The table below lists distance to the site's neighbours and density of states near the Fermi level for 8 point defects in crystals that contain silver, all calculated with LDA in VASP.

| crystal | crystal structure | defect | mean distance to neighbours (Å) | DOS within 0.4 eV of the Fermi level (states/eV per atom) |
|---|---|---|---|---|
| SrAlAg2Sb | I4mm | Ba-doped, cell of 25 atoms | 3.531 | 0.30 |
| Ag3Sb | Pmm2 | Zn-doped, cell of 32 atoms | 2.938 | 0.27 |
| Mn2AlAg | P4/mmm | 6.25% Cu | 2.667 | 0.85 |
| YAg2 | I4/mmm | Sc-doped, cell of 27 atoms | 2.922 | 0.39 |
| Ag3Bi | Cu3Au type | Pb-doped, cell of 32 atoms | 2.978 | 0.29 |
| AgAu2Sn | P-6m2 | Bi-doped, cell of 32 atoms | 2.868 | 0.46 |
| Al6NiAg2Pt | Cm | 8.33% Si | 2.822 | 0.23 |
| LiAg7 | Fm-3m | Mg-doped, cell of 32 atoms | 2.814 | 0.29 |

Knowing the density of states near the Fermi level of a crystal here tells you little about its distance to the site's neighbours.